Calculations with PW91 in SIESTA 5.4.2 provided the density, volume per atom and Fermi velocity of the 8 crystals that contain copper in the table. The mean atomic mass in the table is determined by the composition alone and is not an output of the calculations.

```
crystal    structure  density (g/cm³)  volume per atom (Å³)  mean Fermi velocity (×10⁵ m/s)  mean atomic mass (u)
CuO         P4_2/mmc              5.9                11.207                            2.98                 39.77
CuPt            Cmmm             15.1                14.222                            7.45                129.31
CrFeNiCu        P4mm              8.3                11.485                            2.30                 57.52
Al2CuRh         C2/m              6.5                14.065                            6.97                 55.10
MgCuO2          R-3m              5.1                 9.805                            1.37                 29.96
Cu3Au     Cu3Au type             11.9                13.505                            9.01                 96.90
AlNiCuAg       F-43m              7.7                13.774                            7.81                 64.27
Nb2Cu         P4/mmm              7.6                18.152                            4.25                 83.12
```

For most pairs of crystals in the table, the one with the higher Fermi velocity also has the higher mean atomic mass. Although the Fermi velocity of CuO (2.98 ×10⁵ m/s) is higher than that of CrFeNiCu (2.30 ×10⁵ m/s), the mean atomic mass of CuO (39.77 u) is lower than that of CrFeNiCu (57.52 u).